Maximum atomic spin moment and work function of films with (001) faces

For 9 films with (001) faces, we calculated maximum atomic spin moment and work function with r2SCAN+rVV10 in VASP. The results are in the table. The structures were relaxed beforehand with PBEsol.

| crystal | crystal structure | film | max. spin moment of an atom (μB) | work function (eV) |
|---|---|---|---|---|
| VPt4Si2Ge(001) | – | 7 Å, V at the surface | 2.252 | 4.70 |
| Cr5S4O6(001) | – | 7 Å, S at the surface | 2.778 | 5.78 |
| Cr5Se4O6(001) | – | 7 Å, Se at the surface | 2.784 | 5.13 |
| Fe3CoNi(001) | – | 13 Å, Co at the surface | 2.818 | 4.16 |
| Fe3Ni2(001) | – | 13 Å, Ni at the surface | 2.881 | 4.42 |
| Fe3NiPt(001) | – | 13 Å, Pt at the surface | 3.044 | 4.96 |
| Fe3NiPd(001) | – | 13 Å, Pd at the surface | 3.050 | 4.54 |
| Fe4Co(001) | I4/mmm | 21.1 Å | 3.103 | 3.86 |
| LaMnSi2(001) | Cmcm | 4.0 Å | 3.549 | 3.47 |

A larger work function tends to go with a smaller maximum atomic spin moment. Compare Cr5Se4O6(001) and VPt4Si2Ge(001). Cr5Se4O6(001) has a larger work function (5.13 eV, against 4.70 eV for VPt4Si2Ge(001)), but a larger maximum atomic spin moment (2.784 μB, against 2.252 μB). The work function is largest for Cr5S4O6(001), with 5.78 eV, and smallest for LaMnSi2(001), with 3.47 eV.